A table of distance to the site's neighbours and density of states near the Fermi level for zinc-doped crystals that contain germanium

This table gives calculated distance to the site's neighbours and density of states near the Fermi level for 11 zinc-doped crystals that contain germanium. The calculations used PBEsol and were run in the unnamed code.

```json
[
  {"crystal": "YPt2Ge2", "crystal structure": "Cmme", "defect": "Zn-doped, cell of 30 atoms", "mean distance to neighbours (Å)": 2.54, "DOS within 0.4 eV of the Fermi level (states/eV per atom)": 0.490},
  {"crystal": "Pt2Ge", "crystal structure": "P31m", "defect": "Zn-doped, cell of 54 atoms", "mean distance to neighbours (Å)": 2.59, "DOS within 0.4 eV of the Fermi level (states/eV per atom)": 0.292},
  {"crystal": "VMo4Si2Ge", "crystal structure": "I4/mcm", "defect": "Zn-doped, cell of 32 atoms", "mean distance to neighbours (Å)": 2.60, "DOS within 0.4 eV of the Fermi level (states/eV per atom)": 0.612},
  {"crystal": "Ni2Pt2SiGe3", "crystal structure": "Pm", "defect": "Zn-doped, cell of 32 atoms", "mean distance to neighbours (Å)": 2.62, "DOS within 0.4 eV of the Fermi level (states/eV per atom)": 0.339},
  {"crystal": "Co3PdSi3Ge", "crystal structure": "R3", "defect": "Zn-doped, cell of 32 atoms", "mean distance to neighbours (Å)": 2.63, "DOS within 0.4 eV of the Fermi level (states/eV per atom)": 0.328},
  {"crystal": "W4Si7Ge", "crystal structure": "Amm2", "defect": "Zn-doped, cell of 36 atoms", "mean distance to neighbours (Å)": 2.64, "DOS within 0.4 eV of the Fermi level (states/eV per atom)": 0.222},
  {"crystal": "W5Si6Ge4", "crystal structure": "Cm", "defect": "Zn-doped, cell of 30 atoms", "mean distance to neighbours (Å)": 2.65, "DOS within 0.4 eV of the Fermi level (states/eV per atom)": 0.230},
  {"crystal": "BaMgAgGe2", "crystal structure": "I-4m2", "defect": "Zn-doped, cell of 45 atoms", "mean distance to neighbours (Å)": 2.68, "DOS within 0.4 eV of the Fermi level (states/eV per atom)": 0.289},
  {"crystal": "TiSiGe", "crystal structure": "Fdd2", "defect": "Zn-doped, cell of 36 atoms", "mean distance to neighbours (Å)": 2.72, "DOS within 0.4 eV of the Fermi level (states/eV per atom)": 0.408},
  {"crystal": "Ti2SiGe", "crystal structure": "Pm", "defect": "Zn-doped, cell of 32 atoms", "mean distance to neighbours (Å)": 2.75, "DOS within 0.4 eV of the Fermi level (states/eV per atom)": 0.590},
  {"crystal": "Ac4LiHgGe2", "crystal structure": "R-3m", "defect": "Zn-doped, cell of 32 atoms", "mean distance to neighbours (Å)": 3.26, "DOS within 0.4 eV of the Fermi level (states/eV per atom)": 0.829}
]
```

The distance to the site's neighbours does not follow the density of states near the Fermi level in any clear way. Zn-doped Ac4LiHgGe2 has the highest density of states near the Fermi level in the table, at 0.829 states/eV per atom. Zn-doped W4Si7Ge has the lowest density of states near the Fermi level, at 0.222 states/eV per atom.